We ran PBEsol calculations in VASP on 13 films that contain lanthanum, and what you see in the table are the resulting surface energy, band gap and ionisation energy.

```
crystal         crystal structure    film  surface energy (J/m²)  band gap (eV)  ionisation energy (eV)
LaTaO4(010)                  C2/c  11.4 Å                    1.2           3.88                     6.9
KLaC2O6(100)               Pmn2_1  10.2 Å                    0.7           3.56                     5.9
LaScO3(100)                  Pnma  11.5 Å                    1.1           3.61                     5.6
LaSbO4(010)                  Pbcn   6.5 Å                    1.0           2.74                     5.5
LaGaO3(100)                  Pnma   5.5 Å                    1.1           2.82                     5.4
La2S2O(010)                  Pnma   4.1 Å                    0.6           2.66                     5.2
BaLa2ZrO6(001)             P2_1/c   6.0 Å                    0.8           2.82                     4.8
LaTaN2O(110)                 Fmmm   8.4 Å                    1.3           1.09                     4.7
Ba2LaNbO6(010)               C2/m   6.1 Å                    0.9           2.35                     4.6
LaCuSO(100)                P4/nmm   3.9 Å                    0.8           1.30                     4.3
LaB6(111)                   Pm-3m   4.8 Å                    1.9           0.18                     4.1
LaCuO2(11-20)                R-3m   3.8 Å                    0.7           2.38                     4.1
NaLaO2(001)              I4_1/amd   8.5 Å                    0.5           2.11                     3.3
```

For ionisation energy, the two ends are LaTaO4(010) at 6.9 eV and NaLaO2(001) at 3.3 eV. If you sort by band gap, you'll see that the ionisation energy mostly goes up along with it, so a larger band gap tends to come with a higher ionisation energy. If you compare LaCuO2(11-20) with LaTaN2O(110), it goes against the trend. LaCuO2(11-20) has the larger band gap (2.38 eV against 1.09 eV), and still its ionisation energy (4.1 eV) is lower than that of LaTaN2O(110) (4.7 eV).